Here we collect the density, volume per atom and Fermi velocity of 8 crystals that contain phosphorus. The values come from calculations with PBEsol, run in GPAW.

\begin{tabular}{lrrrr}
\hline
crystal & structure & density (g/cm³) & volume per atom (Å³) & mean Fermi velocity (×10⁵ m/s) \\
\hline
BP & NiAs type & 3.43 & 10.127 & 10.5 \\
BP & WC type & 3.40 & 10.203 & 14.3 \\
Fe2PBr & R-3m & 6.34 & 14.584 & 1.4 \\
Co2BiP & P-6m2 & 9.97 & 14.906 & 4.5 \\
TaP & NiAs type & 11.40 & 15.437 & 3.8 \\
ZrP & rock salt & 5.66 & 17.916 & 7.9 \\
ZnRuP2 & R3m & 5.15 & 18.415 & 3.9 \\
SnP & I4mm & 5.76 & 21.562 & 13.7 \\
\hline
\end{tabular}

In most cases, a higher density comes with a lower Fermi velocity. SnP and ZnRuP2 break the pattern. The density is 5.76 g/cm³ for SnP and 5.15 g/cm³ for ZnRuP2. The Fermi velocity is 13.7 ×10⁵ m/s for SnP and 3.9 ×10⁵ m/s for ZnRuP2, so that of SnP is higher. The lowest density belongs to BP (WC type) (3.40 g/cm³). The highest belongs to TaP (11.40 g/cm³).